Calculated maximum zone-centre phonon frequency without LO shift, transverse speed of sound and Young's modulus for crystals that contain lutetium

Calculated maximum zone-centre phonon frequency without LO shift, transverse speed of sound and Young's modulus of 10 crystals that contain lutetium (PET-MAD-S 1.6, UPET).

| crystal | max. phonon at Γ, no LO shift (cm⁻¹) | transverse speed of sound (km/s) | Young's modulus (GPa) |
|---|---|---|---|
| Lu2ScGa9 (P-3m1) | 240 | 2.57 | 128.0 |
| LuYCuOs (F-43m) | 176 | 1.83 | 100.3 |
| LuYAuOs (F-43m) | 171 | 1.67 | 99.3 |
| Lu4Bi3P (Pm-3m) | 169 | 1.92 | 95.7 |
| LuYSe2F2 (R-3m) | 438 | 2.37 | 90.0 |
| LuAu (CsCl type) | 85 | 1.45 | 83.0 |
| LuIn2Si (P4/mmm) | 176 | 1.91 | 79.9 |
| LuCuHgAs2 (P3m1) | 202 | 1.78 | 74.6 |
| Li2LuBiS4 (C2/m) | 275 | 2.35 | 73.2 |
| Lu2ScCd9 (P-3m1) | 175 | 1.63 | 61.8 |

The transverse speed of sound ranges from 1.45 km/s for LuAu to 2.57 km/s for Lu2ScGa9. Where the maximum zone-centre phonon frequency without LO shift is higher, the transverse speed of sound is mostly higher as well. Compared with Lu4Bi3P, LuCuHgAs2 has the higher maximum zone-centre phonon frequency without LO shift (202 cm⁻¹ against 169 cm⁻¹), yet its transverse speed of sound of 1.78 km/s is lower than the 1.92 km/s of Lu4Bi3P.